## Crystals of space group I4/mmm compared by elastic constant C12 and elastic constant C11

Each row of the table is one of 12 crystals of space group I4/mmm, and the columns give the elastic constant C12 and elastic constant C11. These values were obtained by calculation with MACE-MPA-0 in MACE.

```
crystal,C12 (GPa),C11 (GPa)
Si2Bi2O,49.5,49
Sn3Te2S,42.4,68
Sc2Zn4FeGe2,63.4,136
ZnCd2N2,88.3,173
Nb3Pd4,196.9,192
LaFe2As2,80.8,204
Ta2Ag3,93.5,225
Ce2CuO4,147.4,245
LiNi8,65.8,294
Sc3In2N5,65.7,349
Sc2InN3,62.3,358
Sc3Al2N5,51.4,400
```

It is worth checking whether elastic constant C11 and elastic constant C12 are related. In this table they show no clear connection. Of all the crystals listed, Nb3Pd4 has the highest elastic constant C12 and Sn3Te2S the lowest elastic constant C12, with 196.9 GPa and 42.4 GPa.